Crystals that contain cobalt: densities of states near the Fermi level

Calculated with PBE in GPAW 26.7.0: densities of states near the Fermi level of 13 crystals that contain cobalt. The crystal structures were relaxed beforehand with PBEsol. Mean atomic masses come from the formulas, not from the calculations.

| crystal | DOS within 0.2 eV of the Fermi level (states/eV per atom) | mean atomic mass (u) |
|---|---|---|
| CoPdSi4 (R-3m) | 0.176 | 46 |
| CoNi3Ge4 (Pm) | 0.329 | 66 |
| Al2CoIr (Heusler) | 0.390 | 76 |
| CoMoSi4 (R-3m) | 0.412 | 45 |
| CoPdSi2 (P2_1) | 0.420 | 55 |
| Al5CoIr (Cm) | 0.428 | 55 |
| Co2BiP (P-6m2) | 0.457 | 89 |
| Al7Co (P2/m) | 0.469 | 31 |
| Al6CoNiRu (P3m1) | 0.516 | 42 |
| CoRuSi2 (P2_1) | 0.553 | 54 |
| Al2CoNi (P4/mmm) | 0.570 | 43 |
| Ta2Co5Ir (Amm2) | 0.843 | 106 |
| Co6NiRh (Pm) | 1.152 | 64 |

Across these crystals, density of states near the Fermi level does not follow mean atomic mass in any clear way. Of all entries, Co6NiRh shows the highest density of states near the Fermi level (1.152 states/eV per atom) and CoPdSi4 the lowest (0.176 states/eV per atom).